Ionisation energy, minimum direct gap and electron affinity, calculated with LDA in SIESTA, for 10 films that contain arsenic. Values are below. Note on geometry. Relaxed earlier with r2SCAN, a different method.

```
crystal             crystal structure    film  ionisation energy (eV)  minimum direct gap (eV)  electron affinity (eV)
KNa2AsO4(100)                   I-42m  11.5 Å                     6.3                    3.179                     3.1
GaAlAs2(11-20)                    R3m   4.0 Å                     5.5                    1.945                     3.7
Ga2In3As3P2(11-20)                R3m   4.1 Å                     5.4                    1.911                     3.7
Ga2In3As5(11-20)                  R3m   8.4 Å                     5.1                    1.009                     4.1
AlGa2SbAs2(11-20)                P3m1  10.3 Å                     5.0                    0.986                     4.3
Al2Ga3Sb4As(100)                 Imm2   4.3 Å                     5.0                    0.854                     4.2
In2AsP(11-20)                     R3m   6.3 Å                     5.2                    0.835                     4.7
CuSiAsS(11-20)                    R3m   9.4 Å                     5.4                    0.626                     5.0
BaCd2As2(10-11)                 P-3m1  13.9 Å                     4.4                    0.427                     4.0
CuAsS(100)                       Pnma  11.3 Å                     4.6                    0.283                     4.4
```

Largest value of ionisation energy is for KNa2AsO4(100) (6.3 eV). Smallest is for BaCd2As2(10-11) (4.4 eV). Trend: higher ionisation energy, larger minimum direct gap. It holds for most rows, not all. Compare CuSiAsS(11-20) and AlGa2SbAs2(11-20). CuSiAsS(11-20) has the higher ionisation energy, 5.4 eV against 5.0 eV. But its minimum direct gap is smaller, 0.626 eV against 0.986 eV.